Below are 7 crystals of space group R-3m that contain antimony, each with its elastic constant C12 and volume per atom as calculated with PET-MAD-S 1.6 in UPET 0.3.1.

```
crystal	C12 (GPa)	volume per atom (Å³)
LiSbTe2	17.47	28.28
LiSbSe2	22.80	23.17
LiSbS2	28.40	20.36
ScGaSb2	43.94	24.91
LiAg4Sb2	55.74	20.36
MgAg4Sb2	74.68	20.99
Ga2SbF	92.47	18.33
```

Crystals with a higher elastic constant C12 mostly have a smaller volume per atom. LiSbS2 and MgAg4Sb2 are one counterexample. The elastic constant C12 of MgAg4Sb2 (74.68 GPa) is higher than that of LiSbS2 (28.40 GPa), but the volume per atom of MgAg4Sb2 (20.99 Å³) is larger than that of LiSbS2 (20.36 Å³). The volume per atom ranges from 18.33 Å³ for Ga2SbF up to 28.28 Å³ for LiSbTe2. Down one group of the periodic table: LiSbS2 20.36 Å³, LiSbSe2 23.17 Å³, LiSbTe2 28.28 Å³. The volume per atom goes up at each step.